This file holds mean nearest-neighbour distance and formation energy for 14 crystals that contain magnesium. The values come from PBE calculations run in VASP 6.6.1. Note on mean atomic mass: it is derived from the formula alone.

```
crystal               mean atomic mass (u)  mean nearest-neighbour distance (Å)  formation energy (eV/atom)
MgSc4HfIn2O12 (C2)                    40.2                                 2.01                       -2.81
Mg2SiGeO6 (Cm)                        24.5                                 1.83                       -2.30
Sr2MgIrO6 (Fm-3m)                     48.8                                 2.13                       -2.07
Mg3ZnSe4 (P-43m)                      56.8                                 2.54                       -1.11
Mg2PCl (P3m1)                         28.8                                 2.51                       -1.08
Mg2Cd2P2BrCl (C2)                     56.3                                 2.48                       -0.73
MgZn2CdTe2Se2 (Cmm2)                  85.1                                 2.60                       -0.66
LiMgAuPd (F-43m)                      83.7                                 2.76                       -0.53
MgIn4CdTe8 (F-43m)                   115.5                                 2.91                       -0.34
MgAl2Cu (Cmcm)                        35.5                                 2.54                       -0.19
Mg6HgSn (P4/mmm)                      58.1                                 3.13                       -0.14
Mg10GeBi (C2)                         43.7                                 3.09                       -0.03
Mg14AlGa (P-6m2)                      27.3                                 3.11                       -0.01
Mg2TlCd (F-43m)                       91.3                                 3.17                        0.05
```

Mg2TlCd has the highest formation energy in the table, 0.05 eV/atom. MgSc4HfIn2O12 has the lowest formation energy, -2.81 eV/atom. Crystals with a larger mean nearest-neighbour distance mostly have a higher formation energy as well. There are exceptions. Compare Mg3ZnSe4 and Mg2Cd2P2BrCl. Mg3ZnSe4 has the larger mean nearest-neighbour distance, 2.54 Å against 2.48 Å. But its formation energy is lower, -1.11 eV/atom against -0.73 eV/atom. The 3 crystals that contain oxygen have a mean formation energy of -2.39 eV/atom. The others have a mean of -0.43 eV/atom.